The table below lists the minimum direct gap and surface energy of 12 films with (11-20) faces, calculated with AM05 in SIESTA 5.4.2.

| crystal | crystal structure | film | minimum direct gap (eV) | surface energy (J/m²) |
|---|---|---|---|---|
| LaLuO3(11-20) | P3m1 | 5.6 Å | 3.342 | 1.3 |
| TiHgN2(11-20) | P3m1 | 5.1 Å | 1.583 | 1.2 |
| RbLaO2(11-20) | R-3m | 5.6 Å | 1.967 | 1.0 |
| AlP(11-20) | wurtzite | 7.7 Å | 1.802 | 0.9 |
| SbAs(11-20) | R3m | 6.1 Å | 0.495 | 0.5 |
| ZnHgS2(11-20) | R3m | 5.9 Å | 1.885 | 0.4 |
| ZnCd2SeS2(11-20) | P3m1 | 4.1 Å | 2.497 | 0.3 |
| Cd2SeS(11-20) | R3m | 8.4 Å | 1.718 | 0.3 |
| Ca2SbBr(11-20) | P-6m2 | 7.9 Å | 1.609 | 0.3 |
| CdHgTeSe(11-20) | R3m | 4.5 Å | 1.804 | 0.2 |
| Hg2TeS(11-20) | R3m | 4.4 Å | 1.741 | 0.2 |
| CsClO3(11-20) | R3m | 12.7 Å | 4.910 | 0.1 |

When minimum direct gap is compared with surface energy, no clear pattern is found for these crystals.